We calculated the band gaps of 6 crystals of space group Cmcm. The method was PBE+D3(BJ), and the program was CP2K 2026.2. The results fill the table below. The structures themselves were not relaxed here. That was done before, with PBEsol. No calculation went into the mean atomic mass. The formula determines it.

| crystal | band gap (eV) | mean atomic mass (u) |
|---|---|---|
| Li2SeO4 | 3.542 | 22.41 |
| Li2TeO4 | 2.301 | 29.35 |
| BaZnSO | 2.245 | 62.69 |
| KAuO2 | 1.502 | 67.02 |
| Ag | 0.000 | 107.87 |
| Zn | 0.000 | 65.38 |

Crystals with a larger band gap mostly have a lower mean atomic mass. The rule is not strict, though. KAuO2 and Zn go against the trend. The band gap is 1.502 eV for KAuO2 and 0.000 eV for Zn. But the mean atomic mass is 67.02 u for KAuO2 and 65.38 u for Zn, so it is higher for KAuO2. With PBE+D3(BJ), calculated band gaps usually come out below the measured ones.